**Degree of spin polarisation near the Fermi level and maximum atomic spin moment of crystals of two elements**

The table gives the degree of spin polarisation near the Fermi level and maximum atomic spin moment calculated for 10 crystals of two elements. The calculations were performed with VASP 6.6.1 at the TM level. The crystal structures had been relaxed beforehand with PBEsol. The mean atomic mass is included for reference and is derived from the chemical formula rather than from the calculations.

```
crystal,degree of spin polarisation (%),max. spin moment of an atom (μB),mean atomic mass (u)
FePb (P6/mmm),10.33,2.374,131.52
FeSn (P6/mmm),12.76,1.993,87.28
Fe3Sn (P6_3/mmc),0.79,2.299,71.56
Co3Mo (P6_3/mmc),10.68,0.425,68.19
FeGe (P6/mmm),41.28,1.472,64.24
Mn3Ge (Cu3Au type),47.73,1.782,59.36
CoNi (P4/mmm),66.25,1.767,58.81
Fe3Ni (C2/m),42.25,2.580,56.56
FeSi (P6/mmm),54.13,1.274,41.97
CrB2 (P6/mmm),47.71,1.404,24.54
```

The degree of spin polarisation near the Fermi level ranges from 0.79 % for Fe3Sn to 66.25 % for CoNi. In most cases, the mean atomic mass is lower where the degree of spin polarisation near the Fermi level is higher. Contrary to this tendency, CoNi has a higher degree of spin polarisation near the Fermi level than CrB2 (66.25 % against 47.71 %), while its mean atomic mass is higher (58.81 u against 24.54 u). A further exception is found for Mn3Ge and Fe3Ni. Although the degree of spin polarisation near the Fermi level of Mn3Ge is higher (47.73 % against 42.25 %), its mean atomic mass is higher (59.36 u against 56.56 u). The degree of spin polarisation near the Fermi level falls consistently along the series FeSi 54.13 %, FeGe 41.28 %, FeSn 12.76 %, FePb 10.33 %, in which one element is exchanged for the one below it in the same group.